Below are 15 films with (010) faces with their minimum direct gap, surface energy and ionisation energy. The values come from calculations with PBEsol, run in VASP.

```
crystal	crystal structure	film	minimum direct gap (eV)	surface energy (J/m²)	ionisation energy (eV)
Si2GeSnC2(010)	Cm	6.9 Å	0.454	1.34	4.8
Al5InAs6(010)	Cm	12.2 Å	1.478	0.81	5.3
Mg4CdO5(010)	Immm	4.4 Å	2.204	0.83	5.2
Sc3AlN4(010)	P2_1/m	6.2 Å	1.369	2.62	3.7
ScAlInN3(010)	Imm2	6.7 Å	1.509	1.02	4.4
HfSnO4(010)	Cmmm	13.7 Å	1.860	1.24	7.4
ZnAsS(010)	Pnma	7.4 Å	0.304	0.42	4.6
Al3GaS6(010)	Cm	5.4 Å	1.726	0.43	5.9
AlGa2Sb3(010)	Imm2	19.5 Å	0.839	0.55	4.6
HfTiO4(010)	Pc	14.8 Å	2.953	1.56	7.3
MgZnCdO3(010)	Cm	5.0 Å	1.669	1.09	5.5
Mg3Cd2O5(010)	Immm	4.4 Å	1.733	0.77	5.1
Zn3SeS2(010)	Imm2	11.6 Å	1.973	0.52	5.8
CaSc2ZrO6(010)	P2_1/c	5.1 Å	3.444	0.83	5.2
Li2LuBiS4(010)	C2/m	9.6 Å	1.325	0.82	5.0
```

HfSnO4(010) has the highest ionisation energy in the table, 7.4 eV. Sc3AlN4(010) has the lowest ionisation energy, 3.7 eV. A higher ionisation energy goes with a larger minimum direct gap in most cases here. This does not hold for Al3GaS6(010) and CaSc2ZrO6(010). Al3GaS6(010) has the higher ionisation energy of the two, 5.9 eV against 5.2 eV. Its minimum direct gap of 1.726 eV is smaller than the 3.444 eV of CaSc2ZrO6(010).